### Computed maximum shift of a host atom, outward shift of the neighbours and defect formation energy for point defects in crystals that contain strontium

The table lists the maximum shift of a host atom, outward shift of the neighbours and defect formation energy of 8 point defects in crystals that contain strontium. All values were calculated with SevenNet-l3i5 in SevenNet.

\begin{tabular}{lrrrrr}
\hline
crystal & crystal structure & defect & max. shift of a host atom (Å) & mean outward shift of neighbours (Å) & defect formation energy (eV) \\
\hline
BaSrHfTiO6 & F-43m & Hf vacancy, cell of 39 atoms & 0.35 & 0.095 & 15.316 \\
NaSr2LaTi4O12 & P-42m & Na-on-Ti antisite, cell of 40 atoms & 0.23 & 0.168 & 10.563 \\
SrCaTi2O6 & I-42m & Ca vacancy, cell of 39 atoms & 0.23 & 0.191 & 8.066 \\
SrCu2O3 & Cmmm & Sr vacancy, cell of 35 atoms & 0.20 & 0.162 & 5.819 \\
Sr2TiTaO6 & P4/mmm & O vacancy (next to 1 Ta and 1 Ti), cell of 29 atoms & 0.19 & -0.121 & 6.000 \\
BaSrMgTeO6 & F-43m & Mg vacancy, cell of 39 atoms & 0.16 & 0.050 & 7.677 \\
Sr2PbO4 & Pbam & Pb-on-Sr antisite, cell of 28 atoms & 0.09 & 0.030 & 3.821 \\
SrPt2 & cubic Laves & Pt vacancy, cell of 23 atoms & 0.05 & 0.024 & 1.810 \\
\hline
\end{tabular}

Where the maximum shift of a host atom is larger, the defect formation energy is usually higher too. Compare the Sr vacancy in SrCu2O3 and the Mg vacancy in BaSrMgTeO6. The maximum shift of a host atom is 0.20 Å for the Sr vacancy in SrCu2O3 and 0.16 Å for the Mg vacancy in BaSrMgTeO6. The defect formation energy of the Sr vacancy in SrCu2O3, 5.819 eV, is nevertheless lower than that of the Mg vacancy in BaSrMgTeO6, 7.677 eV.

Each defect is neutral, and its energy is for atoms exchanged with the pure elements.